### Computed minimum direct gaps across crystals of space group P2/m that contain oxygen

Calculated values of minimum direct gaps are given for 10 crystals of space group P2/m that contain oxygen. The calculations used PBEsol in GPAW. The crystal structures had been relaxed beforehand with PBE. Unlike the other columns, the mean atomic mass comes from the formula alone.

```json
[
  {"crystal": "HfTi3O8", "mean atomic mass (u)": 37.51, "minimum direct gap (eV)": 1.96},
  {"crystal": "HfSn3O8", "mean atomic mass (u)": 55.22, "minimum direct gap (eV)": 1.29},
  {"crystal": "Si3GeO8", "mean atomic mass (u)": 23.74, "minimum direct gap (eV)": 3.48},
  {"crystal": "Si2GeSnO8", "mean atomic mass (u)": 31.29, "minimum direct gap (eV)": 2.08},
  {"crystal": "Mg5HgO6", "mean atomic mass (u)": 34.84, "minimum direct gap (eV)": 1.56},
  {"crystal": "ScGaSnO5", "mean atomic mass (u)": 39.17, "minimum direct gap (eV)": 2.04},
  {"crystal": "Mg5ZnO6", "mean atomic mass (u)": 23.57, "minimum direct gap (eV)": 3.51},
  {"crystal": "Mg7ZnO8", "mean atomic mass (u)": 22.72, "minimum direct gap (eV)": 3.56},
  {"crystal": "ZrSi2GeO8", "mean atomic mass (u)": 29.00, "minimum direct gap (eV)": 1.37},
  {"crystal": "GaInSnO5", "mean atomic mass (u)": 47.91, "minimum direct gap (eV)": 1.19}
]
```

Mg7ZnO8 has the largest minimum direct gap (3.56 eV), while GaInSnO5 has the smallest minimum direct gap (1.19 eV). The mean atomic mass and the minimum direct gap broadly run in opposite directions: crystals with a higher mean atomic mass generally have a smaller minimum direct gap. Compare ScGaSnO5 with ZrSi2GeO8: the mean atomic mass is 39.17 u against 29.00 u, so higher for ScGaSnO5, while the minimum direct gap of ScGaSnO5 is larger, 2.04 eV against 1.37 eV.